Summary of density, elastic constant C11 and elastic constant C44 for crystals of four elements

The table below lists the density, elastic constant C11 and elastic constant C44 of 10 crystals of four elements. All values were calculated with SevenNet-l3i5 in SevenNet 0.13.0.

| crystal | density (g/cm³) | C11 (GPa) | C44 (GPa) |
|---|---|---|---|
| AlCuPtRu2 (I4mm) | 12.0 | 349.59 | 105.58 |
| TaNb2Co7Mo3 (R3m) | 10.3 | 341.36 | 59.25 |
| Ba2YNbO6 (P4/mmm) | 5.8 | 263.84 | 54.63 |
| Mg2ScGa3O8 (R-3m) | 4.6 | 258.17 | 57.83 |
| La2LuScO6 (P-6m2) | 6.3 | 204.37 | 68.43 |
| NdFeCoGe2 (I-4m2) | 8.0 | 191.55 | 56.85 |
| SrZrNi4Si4 (P4mm) | 5.9 | 167.81 | 47.83 |
| Al2In4As3P3 (P3m1) | 4.4 | 102.33 | 25.58 |
| ZnHgTeSe (R3m) | 6.5 | 66.45 | 12.73 |
| BaSrIN (R3m) | 5.0 | 58.94 | 15.33 |

The highest elastic constant C44 in the table belongs to AlCuPtRu2 (105.58 GPa), and the lowest belongs to ZnHgTeSe (12.73 GPa). The elastic constant C11 and the elastic constant C44 mostly move in the same direction. A crystal with a higher elastic constant C11 usually also has a higher elastic constant C44. Comparing Ba2YNbO6 with La2LuScO6 shows an exception. The elastic constant C11 of Ba2YNbO6 is higher (263.84 GPa against 204.37 GPa), while its elastic constant C44 is lower (54.63 GPa against 68.43 GPa).